We calculated the electron affinity and band gap of 6 films with (100) faces with PBEsol, using CP2K 2026.2, and collect the results here.

```
crystal        crystal structure             film  electron affinity (eV)  band gap (eV)
AlGaO3(100)                 C2/m           17.7 Å                   4.068            3.1
SiGe(100)                   Pmma  3.9 Å, H-capped                   2.570            2.1
SnO2(100)                 rutile            7.2 Å                   6.279            1.6
ZnGeN2(100)               Pna2_1            5.4 Å                   4.247            1.5
Al4N3F3(100)                  C2            8.1 Å                   3.288            1.5
In3Sb2As(100)              I-4m2            9.1 Å                   3.966            0.6
```

Across the table, the band gap does not follow the electron affinity in any obvious way. In this table, AlGaO3(100) has the largest band gap, at 3.1 eV, and In3Sb2As(100) the smallest, at 0.6 eV.